For 16 crystals that contain tin, the minimum direct gaps given here come from HSE06 calculations run in VASP. All crystal structures are those relaxed with PBEsol before the present runs. Unlike the other columns, the mean atomic mass follows directly from the formula.

```
crystal,structure,mean atomic mass (u),minimum direct gap (eV)
Si3SnO8,C2/m,27.6,5.315
CaTiSnPbO6,F-43m,51.0,4.843
Zr4Zn3SnO12,Im-3,43.6,4.788
TiSn2O6,C2,42.4,4.682
HfSi2SnO8,I-4m2,40.1,4.631
Si2GeSnO8,Cmm2,31.3,4.359
Mg2TiSnO6,P4/mmm,31.1,3.643
GeSnO3,cubic perovskite,47.9,3.537
Sn2Pb4Sb2O13,Imm2,72.3,2.883
Ti2SnPbO6,P4/mmm,51.8,2.265
NaSnN,P6_3mc,51.9,2.230
HfSnS3,Pnma,78.7,1.486
Si2Ge3Sn,Cm,65.5,1.345
SnPbTeSe,R3m,133.1,0.374
Au2HgSnSe3S,Cm,122.8,0.236
Sn4PbSe5,I4/mmm,107.7,0.171
```

The minimum direct gap of Si3SnO8, 5.315 eV, is the largest minimum direct gap listed, while that of Sn4PbSe5, 0.171 eV, is the smallest minimum direct gap. As a rule, though not strictly, the minimum direct gap falls as the mean atomic mass rises in this table. CaTiSnPbO6 and Mg2TiSnO6 go against this tendency: CaTiSnPbO6 has the higher mean atomic mass (51.0 u against 31.1 u), yet its minimum direct gap is larger (4.843 eV against 3.643 eV). A close mean atomic mass, 51.0 u against 51.8 u, does not give CaTiSnPbO6 and Ti2SnPbO6 a close minimum direct gap, which is 4.843 eV against 2.265 eV. Averaged over the 3 crystals that contain selenium, the minimum direct gap is 0.260 eV, compared with 3.539 eV for the rest.